# The formation energy, density and mean nearest-neighbour distance of crystals of space group Pmm2 that contain phosphorus

The values in the table were not taken from experiment but calculated with PBE in VASP: they gave the formation energy, density and mean nearest-neighbour distance of 18 crystals of space group Pmm2 that contain phosphorus. The mean atomic mass needed no calculation of the kind described above, since it followed from the formula alone.

| crystal | formation energy (eV/atom) | mean atomic mass (u) | density (g/cm³) | mean nearest-neighbour distance (Å) |
|---|---|---|---|---|
| In2B2SbAs2P | 0.254 | 69.2 | 5.357 | 2.2972 |
| Ga6AsP5 | −0.404 | 54.0 | 4.212 | 2.3902 |
| Al3SbAsP3 | −0.246 | 46.3 | 3.217 | 2.4496 |
| Ga3InAs3P | −0.318 | 72.5 | 4.936 | 2.4622 |
| AlInAsP | −0.377 | 61.9 | 4.140 | 2.4763 |
| Al3InSbAs2P | −0.350 | 62.3 | 4.012 | 2.4785 |
| Al2In2SbAsP2 | −0.288 | 67.8 | 4.273 | 2.5137 |
| AlAuPt10AsP | −0.331 | 162.9 | 16.910 | 2.5430 |
| Ga4Sb3P | −0.185 | 84.4 | 5.096 | 2.5444 |
| AlIn3SbAsP2 | −0.233 | 78.8 | 4.701 | 2.5539 |
| GaIn7As4P4 | −0.240 | 81.1 | 4.939 | 2.5594 |
| TaNbAsP | −0.794 | 94.9 | 9.390 | 2.5625 |
| KYPt2P2 | −0.851 | 96.7 | 7.691 | 2.6108 |
| ZrWPBr | −0.409 | 96.5 | 6.450 | 2.6132 |
| Al2In2Sb3P | −0.169 | 85.0 | 4.637 | 2.6191 |
| In2AsP | −0.230 | 83.9 | 4.974 | 2.6197 |
| In4SbAs2P | −0.191 | 95.2 | 5.204 | 2.6580 |
| SrHgPBr | −0.887 | 99.8 | 5.181 | 2.8051 |

In this set, the density ranged from 3.217 g/cm³ for Al3SbAsP3 to 16.910 g/cm³ for AlAuPt10AsP. When the crystals were compared by density and by mean atomic mass, a higher density was mostly matched by a higher mean atomic mass.

One exception was In2B2SbAs2P. Its density of 5.357 g/cm³ was higher than the 4.637 g/cm³ of Al2In2Sb3P, but its mean atomic mass of 69.2 u was lower than the 85.0 u of Al2In2Sb3P. For Al2In2Sb3P the mean atomic mass was higher than for In2B2SbAs2P, but the density was lower. The volume per atom explained this: 30.4 Å³ for Al2In2Sb3P, 21.5 Å³ for In2B2SbAs2P. With density equal to mean atomic mass over volume per atom, the larger volume gave Al2In2Sb3P the lower value.